**A table of crystals of two elements with their effective electron mass, mean nearest-neighbour distance and minimum direct gap**

The table covers 12 crystals of two elements. Its columns give the effective electron mass, mean nearest-neighbour distance and minimum direct gap, computed with MS2 in VASP. One column is different: the mean atomic mass is taken from the formula, not from the calculations.

| crystal | structure | electron mass (mₑ) | mean atomic mass (u) | mean nearest-neighbour distance (Å) | minimum direct gap (eV) |
|---|---|---|---|---|---|
| ZnS | R3m | 0.190 | 48.72 | 2.3291 | 2.587 |
| SnO2 | rutile | 0.193 | 50.24 | 2.0624 | 1.393 |
| SiC | zinc blende | 0.290 | 20.05 | 1.8845 | 4.868 |
| B6As | R-3m | 0.335 | 19.97 | 1.7784 | 3.232 |
| SnO2 | P6_222 | 0.354 | 50.24 | 1.9269 | 2.408 |
| GeO2 | P6_222 | 0.370 | 34.88 | 1.7572 | 3.310 |
| SnO2 | C222_1 | 0.457 | 50.24 | 1.9302 | 2.566 |
| Si3N4 | P6_3/m | 0.495 | 20.04 | 1.7315 | 5.026 |
| SiO2 | P6_222 | 0.520 | 20.03 | 1.6085 | 6.255 |
| SiO2 | C222_1 | 0.554 | 20.03 | 1.6064 | 6.064 |
| CsCl | CsCl type | 0.569 | 84.18 | 3.5900 | 5.862 |
| GeS2 | I-42d | 0.772 | 45.58 | 2.2168 | 3.387 |

Compare the effective electron mass with the minimum direct gap. In most cases the crystal whose effective electron mass is larger also has the larger minimum direct gap. SnO2 (C222_1) is an exception. Its effective electron mass is larger than that of SiC (0.457 mₑ against 0.290 mₑ). Yet its minimum direct gap is smaller: 2.566 eV against 4.868 eV.

For the 4 crystals that contain silicon, the minimum direct gap averages 5.553 eV. For all the others it averages 3.093 eV. The series SiO2 (P6_222) 6.255 eV, GeO2 3.310 eV, SnO2 (P6_222) 2.408 eV changes one element at a time, down a single group. The minimum direct gap drops steadily along it.